Crystals of space group C2/m: effective electron mass and minimum direct gap

The table lists the effective electron mass and minimum direct gap of 10 crystals of space group C2/m, calculated with SCAN in VASP. All crystal structures had been relaxed with another method, r2SCAN, before these runs. Mean atomic masses come from the formulas, not from the calculations.

```
crystal	electron mass (mₑ)	minimum direct gap (eV)	mean atomic mass (u)
Y2Si2O7	0.5	5.36	31.5
Cd2Sn3O8	0.2	1.72	54.5
HfSiSn2O8	0.3	3.07	47.7
In4SiO8	0.2	1.85	47.3
In2Si2O7	0.4	3.51	36.2
HfO2	2.4	5.72	70.2
ZrO2	2.2	5.15	41.1
Ge3PbO8	0.2	0.83	46.1
TiO2	2.1	3.34	26.6
GaSbO4	0.2	2.13	42.6
```

Down the group, the effective electron mass rises step by step: TiO2 2.1 mₑ, ZrO2 2.2 mₑ, HfO2 2.4 mₑ. Effective electron mass and minimum direct gap mostly rise together: a larger effective electron mass usually means a larger minimum direct gap. ZrO2 goes against this: its effective electron mass is larger than that of Y2Si2O7 (2.2 mₑ against 0.5 mₑ), yet its minimum direct gap is smaller (5.15 eV against 5.36 eV).